**Crystals that contain magnesium, band gap, effective electron mass and effective hole mass from calculation**

Listed are 10 crystals that contain magnesium with their band gap, effective electron mass and effective hole mass, as calculated with LDA in GPAW. Mean atomic mass is fixed by the formula and needs no calculation.

```
crystal            band gap (eV)  electron mass (mₑ)  mean atomic mass (u)  hole mass (mₑ)
Mg2PtO4 (Imma)             1.036                0.70                 43.96            1.54
Mg4ZnHgO6 (P-3m1)          1.287                0.45                 38.27            1.24
MgS (rock salt)            2.657                0.34                 28.18            0.48
Mg2SiGeN4 (P2_1)           3.673                0.33                 25.67            1.56
Mg4SiGe3N8 (P1)            3.376                0.29                 28.45            1.72
MgSn2I6 (P-31m)            1.115                0.27                113.68            0.41
Mg4TeSe3 (P-43m)           2.029                0.21                 57.72            0.45
MgCdSeS (R3m)              1.558                0.15                 61.94            0.38
MgZnSe2 (R3m)              1.591                0.12                 61.91            0.29
MgZn2Te3 (P3m1)            1.366                0.10                 89.64            0.23
```

Crystals with a larger effective hole mass generally have a larger effective electron mass. The tendency does not hold for Mg4SiGe3N8 and Mg4ZnHgO6: the effective hole mass of Mg4SiGe3N8 is larger (1.72 mₑ against 1.24 mₑ), while its effective electron mass is smaller (0.29 mₑ against 0.45 mₑ). The effective hole mass of Mg2PtO4 (1.54 mₑ) is close to that of Mg2SiGeN4 (1.56 mₑ), while the effective electron mass is 0.70 mₑ and 0.33 mₑ respectively. Some of these crystals exist only on paper, and calculations of this kind cannot show whether all of them can be made.